For 12 crystals that contain oxygen, we calculated the band gap and density with rev-vdW-DF2, using CP2K. The results are collected in the table. The column with the mean atomic mass was not calculated in the simulations but taken from the formula of each crystal.

```
crystal    structure  band gap (eV)  density (g/cm³)  mean atomic mass (u)
CdO         wurtzite           0.00             6.30                  64.2
ReWO6         P4/mmm           0.00             7.18                  58.3
CuSn3O4         P4mm           0.00             5.74                  60.5
WO2         P6_3/mmc           1.04            10.44                  71.9
TaNbAg2O6         R3           1.84             7.93                  58.6
CsO         P6_3/mmc           1.90             4.85                  74.5
CaTiO3          Amm2           2.16             3.85                  27.2
LiNbO3          R-3c           2.42             4.51                  29.6
ZrO2       CdI2 type           3.91             4.73                  41.1
LaYO3           P3m1           3.96             6.06                  55.2
ZrHfO4         P-4m2           4.25             8.32                  55.6
SiO2          P6_422           5.35             2.40                  20.0
```

If you compare the band gap and the mean atomic mass column, you will see that a larger band gap mostly goes with a lower mean atomic mass. CsO and ReWO6 go against this tendency. The band gap is 1.90 eV for CsO and 0.00 eV for ReWO6, so it is larger for CsO, but the mean atomic mass of CsO is higher: 74.5 u compared with 58.3 u.